The table lists the Fermi velocity, volume per atom and density of states near the Fermi level of 7 elemental crystals, all calculated with PBEsol+D3(BJ) in GPAW.

| crystal | mean Fermi velocity (×10⁵ m/s) | volume per atom (Å³) | DOS within 0.2 eV of the Fermi level (states/eV per atom) |
|---|---|---|---|
| Zn (hcp) | 14.258 | 13.3 | 0.182 |
| Au (fcc) | 13.509 | 16.7 | 0.279 |
| Al (fcc) | 14.802 | 15.6 | 0.380 |
| Al (P6_3/mmc) | 12.795 | 15.7 | 0.392 |
| Mg (bcc) | 10.917 | 21.2 | 0.401 |
| Mg (fcc) | 11.431 | 21.5 | 0.447 |
| Bi (Pm-3m) | 17.840 | 32.1 | 0.508 |

On the whole, the crystals with a larger volume per atom are also the ones with a higher density of states near the Fermi level. The trend fails for Au and Al (fcc). Au leads in volume per atom, 16.7 Å³ to 15.6 Å³, and yet its density of states near the Fermi level of 0.279 states/eV per atom is lower than the 0.380 states/eV per atom of Al (fcc). The highest density of states near the Fermi level belongs to Bi, at 0.508 states/eV per atom, and the lowest density of states near the Fermi level to Zn, at 0.182 states/eV per atom.